For 13 films that contain cadmium, the minimum direct gap and electron affinity were computed with PBE in VASP 6.6.1, and the results appear in the table.

<table>
<tr><th>crystal</th><th>crystal structure</th><th>film</th><th>minimum direct gap (eV)</th><th>electron affinity (eV)</th></tr>
<tr><td>ZnCdSe2(11-20)</td><td>P3m1</td><td>6.3 Å</td><td>1.87</td><td>4.0</td></tr>
<tr><td>Mg4CdSe5(11-20)</td><td>R3m</td><td>8.5 Å</td><td>2.27</td><td>3.8</td></tr>
<tr><td>Cs2CdCl4(100)</td><td>I4/mmm</td><td>13.4 Å</td><td>3.26</td><td>3.0</td></tr>
<tr><td>Cd3TeSeS(010)</td><td>Cm</td><td>6.6 Å</td><td>1.53</td><td>4.1</td></tr>
<tr><td>Zn2CdO3(11-20)</td><td>P3m1</td><td>10.1 Å</td><td>0.79</td><td>5.0</td></tr>
<tr><td>CdHgSeS(11-20)</td><td>R3m</td><td>8.6 Å</td><td>1.03</td><td>4.6</td></tr>
<tr><td>Zn3Cd2TeSe4(100)</td><td>Imm2</td><td>6.3 Å</td><td>1.47</td><td>4.0</td></tr>
<tr><td>MgCdSn2O6(0001)</td><td>–</td><td>10 Å, Cd at the surface</td><td>2.08</td><td>3.7</td></tr>
<tr><td>HgCdSe2(11-20)</td><td>P3m1</td><td>6.6 Å</td><td>1.33</td><td>4.4</td></tr>
<tr><td>BeCdTeSe(11-20)</td><td>P3m1</td><td>10.4 Å</td><td>1.65</td><td>3.9</td></tr>
<tr><td>ZnCdTeSe(11-20)</td><td>R3m</td><td>4.4 Å</td><td>2.04</td><td>3.6</td></tr>
<tr><td>Mg2ZnCdS4(11-20)</td><td>P3m1</td><td>10.1 Å</td><td>2.47</td><td>3.7</td></tr>
<tr><td>SrCdGeTe4(100)</td><td>–</td><td>13 Å, Te at the surface</td><td>0.62</td><td>4.8</td></tr>
</table>

The electron affinity and the minimum direct gap tended to move in opposite directions in this table. A counterexample came from Mg4CdSe5(11-20) and ZnCdTeSe(11-20): with 3.8 eV the electron affinity of Mg4CdSe5(11-20) was larger than the 3.6 eV of ZnCdTeSe(11-20), but its minimum direct gap of 2.27 eV was larger than 2.04 eV.